# Crystals of two elements: calculated Young's modulus and bulk modulus

Below are Young's modulus and bulk modulus for 9 crystals of two elements. All numbers come from r2SCAN calculations run in the unnamed plane-wave code.

\begin{tabular}{lrrr}
\hline
crystal & structure & Young's modulus (GPa) & bulk modulus (GPa) \\
\hline
CuPt8 & I4/mmm & 215.98 & 261.1 \\
NiMo3 & Cu3Au type & 211.27 & 255.0 \\
PdSi & Pnma & 184.17 & 163.0 \\
InPd3 & Cu3Au type & 116.33 & 160.4 \\
ZnO & P6\_3mc & 113.96 & 150.1 \\
NiS & NiAs type & 47.09 & 146.0 \\
TiAs & rock salt & 183.10 & 124.8 \\
Nb3S4 & P6\_3/m & 137.11 & 93.2 \\
GeTe & rock salt & 106.54 & 52.4 \\
\hline
\end{tabular}

A higher Young's modulus tends to come with a higher bulk modulus in this set. Compare TiAs with InPd3. The Young's modulus of TiAs is 183.10 GPa, that of InPd3 116.33 GPa, and yet the bulk modulus of TiAs (124.8 GPa) is lower than that of InPd3 (160.4 GPa). Nb3S4 is a further exception: its Young's modulus of 137.11 GPa is higher than the 113.96 GPa of ZnO, yet its bulk modulus, 93.2 GPa, is lower than that of ZnO (150.1 GPa).